This table gives change in volume per atom, distance to the site's neighbours and substitution energy for 11 point defects in crystals that contain oxygen. They were computed in VASP at the PBEsol level.

```json
[
  {"crystal": "CsO2", "crystal structure": "I4/mmm", "defect": "K-doped, cell of 24 atoms", "change in volume (%)": -3.3, "mean distance to neighbours (Å)": 2.909, "substitution energy (eV)": 0.172},
  {"crystal": "Ag5IO6", "crystal structure": "R-3c", "defect": "Zn-doped, cell of 24 atoms", "change in volume (%)": -1.5, "mean distance to neighbours (Å)": 2.542, "substitution energy (eV)": -1.795},
  {"crystal": "Mg4ZnO5", "crystal structure": "R-3m", "defect": "Au-doped, cell of 40 atoms", "change in volume (%)": 2.5, "mean distance to neighbours (Å)": 2.293, "substitution energy (eV)": 4.781},
  {"crystal": "MgZnAl4O8", "crystal structure": "F-43m", "defect": "Pb-doped, cell of 28 atoms", "change in volume (%)": 6.6, "mean distance to neighbours (Å)": 2.254, "substitution energy (eV)": 7.933},
  {"crystal": "Ba2ZrSnO6", "crystal structure": "P4/mmm", "defect": "N-doped, cell of 40 atoms", "change in volume (%)": 0.6, "mean distance to neighbours (Å)": 2.134, "substitution energy (eV)": 5.260},
  {"crystal": "Fe2SnPbO6", "crystal structure": "R3", "defect": "Al-doped, cell of 40 atoms", "change in volume (%)": -3.1, "mean distance to neighbours (Å)": 2.019, "substitution energy (eV)": -3.067},
  {"crystal": "MgZn2O3", "crystal structure": "P-3m1", "defect": "Al-doped, +3% biaxial strain in the (0001) plane, cell of 24 atoms", "change in volume (%)": 1.0, "mean distance to neighbours (Å)": 1.990, "substitution energy (eV)": 0.913},
  {"crystal": "RhIr3O8", "crystal structure": "Cmmm", "defect": "N-doped, cell of 24 atoms", "change in volume (%)": 0.0, "mean distance to neighbours (Å)": 1.922, "substitution energy (eV)": 1.787},
  {"crystal": "SrTiO3", "crystal structure": "I4/mcm", "defect": "V-doped, cell of 40 atoms", "change in volume (%)": -0.7, "mean distance to neighbours (Å)": 1.908, "substitution energy (eV)": 2.212},
  {"crystal": "Cu2GeO4", "crystal structure": "I4_1/amd", "defect": "Al-doped, cell of 28 atoms", "change in volume (%)": -0.7, "mean distance to neighbours (Å)": 1.790, "substitution energy (eV)": -2.477},
  {"crystal": "MgCO3", "crystal structure": "R-3c", "defect": "N-doped, cell of 30 atoms", "change in volume (%)": 0.9, "mean distance to neighbours (Å)": 1.312, "substitution energy (eV)": 4.545}
]
```

Across the table, the change in volume per atom tends to be larger in crystals whose substitution energy is higher. K-doped CsO2 and Al-doped Cu2GeO4 go against this tendency. The substitution energy of K-doped CsO2 is higher (0.172 eV against -2.477 eV), yet its change in volume per atom is smaller: -3.3 % against -0.7 %.

Another case runs against the trend: N-doped Ba2ZrSnO6 has a higher substitution energy than Al-doped MgZn2O3 (5.260 eV and 0.913 eV), but the change in volume per atom of N-doped Ba2ZrSnO6 is smaller, with 0.6 % against 1.0 %. Averaged over the 4 crystals that contain magnesium, the substitution energy is 4.543 eV. For the rest it is 0.299 eV. The highest substitution energy in the table belongs to Pb-doped MgZnAl4O8, at 7.933 eV, and the lowest to Al-doped Fe2SnPbO6, at -3.067 eV.

Each defect is neutral, and its energy assumes that atoms are exchanged with the pure elements.